The table holds calculated density, formation energy and volume per atom for 10 crystals of space group Cm. The method was PET-MAD-S 1.6, and the program was UPET. The mean atomic mass needs no calculation of the crystal. The formula is enough.

```
crystal,density (g/cm³),formation energy (eV/atom),mean atomic mass (u),volume per atom (Å³)
Hg2PbTe2Se,7.683,-0.299,157.1,34.0
In4As3P,5.355,-0.376,89.4,27.7
Cd3Se2S,5.284,-0.782,87.9,27.6
Cd6TeSeS4,6.347,-0.653,84.1,22.0
Ga2InAsP2,4.747,-0.441,65.2,22.8
Al5Sb2As3,3.940,-0.446,60.3,25.4
Si2Ge5C3,5.345,0.674,45.5,14.1
YAl2InAs4N8,5.122,-0.225,41.8,13.6
Si11Sn,2.788,0.053,35.6,21.2
YAl3N4,3.830,-1.477,28.2,12.2
```

Of all the crystals, Hg2PbTe2Se has the largest volume per atom. It is 34.0 Å³. At the other end stands YAl3N4, with 12.2 Å³. The mean atomic mass and the volume per atom mostly rise together. A crystal with a higher mean atomic mass usually has a larger volume per atom. Cd6TeSeS4 has a higher mean atomic mass than Al5Sb2As3 (84.1 u against 60.3 u). Yet its volume per atom is smaller: 22.0 Å³ against 25.4 Å³.